**Calculated band gap, formation energy and density for crystals of space group Imm2**

Each of the 16 crystals of space group Imm2 in this table has its band gap, formation energy and density given, calculated with r2SCAN in the unnamed plane-wave code.

| crystal | band gap (eV) | formation energy (eV/atom) | density (g/cm³) |
|---|---|---|---|
| AlGa4P5 | 1.86 | -0.569 | 3.765 |
| MgSiO3 | 5.56 | -2.815 | 3.881 |
| Si2GeSn2 | 0.00 | 0.138 | 4.657 |
| Al2In3Sb5 | 0.74 | -0.250 | 5.110 |
| Zn5TeSe3S | 1.60 | -0.794 | 5.186 |
| SiGe5Sn4 | 0.00 | 0.082 | 5.276 |
| AlGa6InSb6As2 | 0.00 | -0.238 | 5.300 |
| La3Sc | 0.00 | 0.061 | 5.575 |
| In2BSb2As | 0.00 | 0.102 | 5.804 |
| CdHg2S3 | 0.34 | -0.424 | 6.537 |
| Li3Co4Ni2Ge3 | 0.00 | -0.181 | 7.632 |
| Zr3HfN4 | 0.00 | -1.894 | 8.830 |
| Pd3Rh5Mo | 0.00 | -0.071 | 12.076 |
| Ag4Au4Sn | 0.00 | -0.045 | 13.694 |
| IrRu3 | 0.00 | -0.047 | 15.059 |
| Ag2Au6Sn | 0.00 | -0.029 | 15.491 |

The density ranges from 3.765 g/cm³ for AlGa4P5 up to 15.491 g/cm³ for Ag2Au6Sn. Crystals with a higher density mostly have a smaller band gap. Si2GeSn2 and CdHg2S3 are one counterexample. The density of CdHg2S3 (6.537 g/cm³) is higher than that of Si2GeSn2 (4.657 g/cm³), but the band gap of CdHg2S3 (0.34 eV) is larger than that of Si2GeSn2 (0.00 eV). Split the table: 3 crystals contain silicon. Their mean density is 4.605 g/cm³, against 8.466 g/cm³ for the rest. Not all of these crystals are necessarily makeable, and the calculations do not show which are. Some exist only on paper.